The table below lists the minimum direct gap and ionisation energy of 13 films with (10-10) faces, calculated with r2SCAN in VASP. Structural relaxation had been carried out beforehand using PBEsol.

<table>
<tr><th>crystal</th><th>crystal structure</th><th>film</th><th>minimum direct gap (eV)</th><th>ionisation energy (eV)</th></tr>
<tr><td>BeO(10-10)</td><td>wurtzite</td><td>18.7 Å</td><td>6.6</td><td>7.426</td></tr>
<tr><td>MgS(10-10)</td><td>P6_3mc</td><td>6.9 Å</td><td>3.8</td><td>6.515</td></tr>
<tr><td>Al2BN3(10-10)</td><td>–</td><td>8 Å, B at the surface</td><td>3.8</td><td>6.712</td></tr>
<tr><td>MgTe(10-10)</td><td>wurtzite</td><td>15.8 Å</td><td>3.1</td><td>6.138</td></tr>
<tr><td>KMgSb(10-10)</td><td>P6_3mc</td><td>4.2 Å</td><td>1.9</td><td>3.561</td></tr>
<tr><td>CdTe(10-10)</td><td>wurtzite</td><td>15.9 Å</td><td>1.6</td><td>5.503</td></tr>
<tr><td>ZnO(10-10)</td><td>wurtzite</td><td>11.2 Å</td><td>1.3</td><td>5.993</td></tr>
<tr><td>Ga3As2P(10-10)</td><td>P6_3mc</td><td>10.2 Å</td><td>1.3</td><td>5.152</td></tr>
<tr><td>CaLiP(10-10)</td><td>P-62m</td><td>6.0 Å</td><td>1.0</td><td>3.118</td></tr>
<tr><td>SiGe5C6(10-10)</td><td>P31m</td><td>14.3 Å</td><td>0.9</td><td>4.605</td></tr>
<tr><td>Li6SbAs(10-10)</td><td>R-3m</td><td>6.5 Å</td><td>0.8</td><td>3.393</td></tr>
<tr><td>In3BiSb2(10-10)</td><td>–</td><td>12 Å, Bi at the surface</td><td>0.7</td><td>4.268</td></tr>
<tr><td>Ge3Sn(10-10)</td><td>P-3m1</td><td>14.4 Å, H-capped</td><td>0.4</td><td>4.358</td></tr>
</table>

For most of the crystals, a higher ionisation energy goes together with a larger minimum direct gap. One departure from the trend involves Ge3Sn(10-10) and CaLiP(10-10): Ge3Sn(10-10) has the higher ionisation energy of the two (4.358 eV versus 3.118 eV) but the smaller minimum direct gap (0.4 eV versus 1.0 eV). The largest minimum direct gap in the table is that of BeO(10-10), at 6.6 eV, whereas Ge3Sn(10-10), at 0.4 eV, has the smallest.